### Band gaps of crystals of space group C2/m that contain germanium

For 8 crystals of space group C2/m that contain germanium, the table gives the band gaps as calculated with AM05 in VASP. All crystal structures had been relaxed with another method, PBE, before these runs. The mean atomic mass column is derived from the formula, not computed.

| crystal | mean atomic mass (u) | band gap (eV) |
|---|---|---|
| SiGe4 | 64 | 0.2 |
| Ge4Sn | 82 | 0.0 |
| MgGeO3 | 29 | 2.7 |
| WMoSi2Ge2 | 80 | 0.0 |
| Ge4C | 61 | 0.0 |
| Si4Ge | 37 | 0.5 |
| ZrSi3Ge2N8 | 31 | 1.1 |
| Si2Ge | 43 | 0.5 |

In most cases, a crystal with a higher mean atomic mass has a smaller band gap. SiGe4 and Ge4C are an exception. With 64 u against 61 u, SiGe4 has the higher mean atomic mass, yet its band gap of 0.2 eV is larger than the 0.0 eV of Ge4C.